The bulk modulus, volume per atom and Debye temperature of crystals of space group C2

The following table gives the bulk modulus, volume per atom and Debye temperature of 12 crystals of space group C2. Every value in it was calculated with SevenNet-l3i5 in SevenNet.

```
crystal	bulk modulus (GPa)	volume per atom (Å³)	elastic Debye temperature (K)
Al2Ga2InSb5	37	31.2	195.85
Zn4SiGe3As8	58	23.4	233.80
SiGe3S8	18	24.4	256.00
La2TaNbO8	111	14.2	363.59
Mg3Si2GeP6	67	21.7	365.51
TaNb5Al4Mo6	184	16.5	388.28
LaYTa2O8	135	13.4	395.51
Sb2AsPO10	80	13.5	428.21
Sc2TaNbO8	141	11.4	434.52
TiGe4SnO12	80	13.7	437.52
Y2TaNbO8	138	12.7	438.37
LiAl4Cu3O8	89	11.7	448.65
```

Where the volume per atom is larger, the bulk modulus is mostly lower. Compare TaNb5Al4Mo6 and LiAl4Cu3O8. The volume per atom is 16.5 Å³ for TaNb5Al4Mo6 and 11.7 Å³ for LiAl4Cu3O8, the bulk modulus 184 GPa and 89 GPa. Here the crystal with the larger volume per atom has the higher bulk modulus, contrary to the trend. Splitting the table into the 5 crystals that contain tantalum and the rest, I find mean values of bulk modulus of 142 GPa and 61 GPa.